### Table of band gaps for crystals of space group P4/mmm

In this exercise we look at 10 crystals of space group P4/mmm. Their band gaps were calculated with TPSS, using VASP 6.6.1, and are listed in the table. Before these calculations, the structures had been relaxed with another method, PBEsol. The mean atomic mass is not a result of the calculations. It follows directly from the formula.

```
crystal,mean atomic mass (u),band gap (eV)
TaAlPb2O6,72,1.49
MgSn2PbO6,56,1.96
Ba2TiRuO6,52,0.00
SrSn2PbO6,63,1.71
In2AsN,80,0.00
Cd2AgH3O,50,0.00
Sr2TaAlO6,48,1.15
InCuPt2,142,0.00
TaWN2,98,0.00
CaSn2PbO6,58,1.90
```

The series MgSn2PbO6 1.96 eV, CaSn2PbO6 1.90 eV, SrSn2PbO6 1.71 eV replaces one element by the next in its group, and each step lowers the band gap. The mean atomic mass and the band gap show no clear relation in this table. Averaged over the 4 crystals that contain lead, the band gap is 1.76 eV, compared with 0.19 eV for the rest.